The table lists the bulk modulus and shear modulus of 15 crystals that contain oxygen. All values were calculated with MACE-MPA-0 in MACE.

```
crystal             bulk modulus (GPa)  shear modulus (GPa)
GeCO4 (P1)                       48.78                 26.5
Na2MgSi2O6 (R-3)                 55.73                 32.4
Ca2SO (Pmma)                     62.35                 31.2
Na4MgZnSi2O8 (P1)                71.83                 35.3
HfGeO4 (Fmmm)                    77.01                 11.4
Ca2SiO4 (P2_1/c)                 86.08                 42.2
CdCuO2 (R3m)                     99.77                 17.9
CrFeO3 (R32)                    109.53                 64.1
InCuSnO4 (Imma)                 110.04                 27.0
Zn2HgO3 (R-3m)                  124.14                 31.5
CdSn2O5 (Cmcm)                  129.96                 35.1
ZnCd2O3 (Immm)                  136.42                 47.4
Mg4ZnO5 (I4/mmm)                153.16                100.6
Ca2TiSnO6 (P4/mmm)              169.08                 92.2
MnAlIn2O6 (P-6m2)               170.41                 67.4
```

In most cases, where the bulk modulus is higher, the shear modulus is higher. The trend fails for CdCuO2 against Na2MgSi2O6. Bulk modulus: 99.77 GPa and 55.73 GPa. Shear modulus: 17.9 GPa and 32.4 GPa. The shear modulus of CdCuO2 is lower despite the higher bulk modulus. CrFeO3 and InCuSnO4 have nearly the same bulk modulus, 109.53 GPa and 110.04 GPa. Their shear modulus differs clearly: 64.1 GPa against 27.0 GPa. Top of the range in bulk modulus: MnAlIn2O6, 170.41 GPa. Bottom: GeCO4, 48.78 GPa.